The following table gives calculated values for the band gap and electron affinity of 7 films with (001) faces. The calculations were carried out in the unnamed plane-wave code with LDA.

```
crystal,crystal structure,film,band gap (eV),electron affinity (eV)
Ga2O3(001),C2/m,5.6 Å,1.543,5.523
TiO2(001),rutile,14.6 Å,2.209,4.098
Si3Ge2(001),C2/m,"16.1 Å, H-capped",0.791,3.971
CaMoO4(001),I4_1/a,5.5 Å,3.675,3.933
SiO2(001),rutile,5.3 Å,4.440,3.748
ZnBi(001),Pbca,4.1 Å,0.538,3.723
LaYO3(001),C2/m,5.7 Å,3.331,1.894
```

The electron affinity ranges from 1.894 eV for LaYO3(001) to 5.523 eV for Ga2O3(001). We find no clear connection between band gap and electron affinity among these crystals.